## Calculated formation energy, density and volume per atom for crystals of space group R-3m

The table lists formation energy, density and volume per atom for 12 crystals of space group R-3m, all calculated at the AM05 level with VASP 6.6.1.

| crystal | formation energy (eV/atom) | density (g/cm³) | volume per atom (Å³) |
|---|---|---|---|
| CaCN2 | -0.900 | 2.298 | 14.47 |
| Ti2AlC | -0.690 | 4.089 | 13.68 |
| NiRuSi4 | -0.437 | 5.455 | 13.81 |
| Ti2AsC | -0.858 | 5.796 | 13.08 |
| Li4GaIn2Bi | -0.280 | 5.811 | 19.15 |
| Nb2AlC | -0.441 | 6.373 | 14.64 |
| ZnPbS2 | -0.419 | 6.835 | 20.45 |
| TiPd | -0.363 | 8.442 | 15.17 |
| NiCu | 0.008 | 9.454 | 10.74 |
| Ti3Co4Pt | -0.480 | 9.655 | 12.35 |
| AlAu | -0.302 | 11.329 | 16.41 |
| AuPt | 0.029 | 20.583 | 15.81 |

Broadly, where the formation energy is higher, the density is higher too. Compare Li4GaIn2Bi with Ti3Co4Pt. The formation energy of Li4GaIn2Bi is -0.280 eV/atom, that of Ti3Co4Pt -0.480 eV/atom, and yet the density of Li4GaIn2Bi (5.811 g/cm³) is lower than that of Ti3Co4Pt (9.655 g/cm³).